Calculated with PBEsol in VASP 6.6.1, the formation energy and mean nearest-neighbour distance of 14 crystals of space group I4mm are collected in the table below.

```json
[
  {"crystal": "TiCu2AgW", "formation energy (eV/atom)": 0.21, "mean nearest-neighbour distance (Å)": 2.6706},
  {"crystal": "Pd3W2MoSi3", "formation energy (eV/atom)": -0.10, "mean nearest-neighbour distance (Å)": 2.6215},
  {"crystal": "EuPtGe3", "formation energy (eV/atom)": -0.72, "mean nearest-neighbour distance (Å)": 2.6099},
  {"crystal": "GdAl3Cu", "formation energy (eV/atom)": -0.46, "mean nearest-neighbour distance (Å)": 2.5139},
  {"crystal": "CoCu3Ag", "formation energy (eV/atom)": 0.15, "mean nearest-neighbour distance (Å)": 2.5128},
  {"crystal": "CoNiPt", "formation energy (eV/atom)": -0.04, "mean nearest-neighbour distance (Å)": 2.4936},
  {"crystal": "FeCoPd", "formation energy (eV/atom)": 0.05, "mean nearest-neighbour distance (Å)": 2.4543},
  {"crystal": "HfTaWC3", "formation energy (eV/atom)": -0.52, "mean nearest-neighbour distance (Å)": 2.2111},
  {"crystal": "Sc3GaInN5", "formation energy (eV/atom)": -1.20, "mean nearest-neighbour distance (Å)": 2.1672},
  {"crystal": "HfTi2CN2", "formation energy (eV/atom)": -1.64, "mean nearest-neighbour distance (Å)": 2.1027},
  {"crystal": "GdMnInO4", "formation energy (eV/atom)": -2.09, "mean nearest-neighbour distance (Å)": 2.0729},
  {"crystal": "CaRuPbO4", "formation energy (eV/atom)": -1.62, "mean nearest-neighbour distance (Å)": 2.0696},
  {"crystal": "ZrGe2SnO6", "formation energy (eV/atom)": -1.81, "mean nearest-neighbour distance (Å)": 2.0554},
  {"crystal": "WSiO5", "formation energy (eV/atom)": -2.26, "mean nearest-neighbour distance (Å)": 1.7181}
]
```

Of all entries, TiCu2AgW shows the largest mean nearest-neighbour distance and WSiO5 the smallest, with 2.6706 Å and 1.7181 Å respectively. Taken over the whole table, a higher formation energy is mostly found together with a larger mean nearest-neighbour distance. Compare EuPtGe3 and FeCoPd. Although the mean nearest-neighbour distance of EuPtGe3 is larger (2.6099 Å against 2.4543 Å), its formation energy (-0.72 eV/atom) is lower than the 0.05 eV/atom of FeCoPd.